## Volumes per atom of crystals of three elements: calculated values

The volumes per atom of 8 crystals of three elements were obtained from PBE+D3(BJ) calculations performed with the unnamed plane-wave code and are collected in the table. Unlike the other quantities, the mean atomic mass follows from the composition alone and was not obtained from the calculations.

| crystal | mean atomic mass (u) | volume per atom (Å³) |
|---|---|---|
| Sc4Te3Se3 (Pm) | 80 | 23.027 |
| B4PN3 (Pmm2) | 15 | 10.573 |
| TiCl2F2 (Cmmm) | 31 | 23.046 |
| B7SbN8 (P-6m2) | 19 | 10.688 |
| BiSbI (Cm) | 153 | 34.623 |
| ZrSnS4 (P2/m) | 56 | 22.336 |
| Ga2PN (P-6m2) | 46 | 19.606 |
| TaSnSe4 (P-3m1) | 103 | 23.307 |

A tendency is observed for the mean atomic mass to be higher where the volume per atom is larger. TiCl2F2 goes against this: its volume per atom is larger than that of ZrSnS4 (23.046 Å³ against 22.336 Å³), yet its mean atomic mass is lower (31 u against 56 u).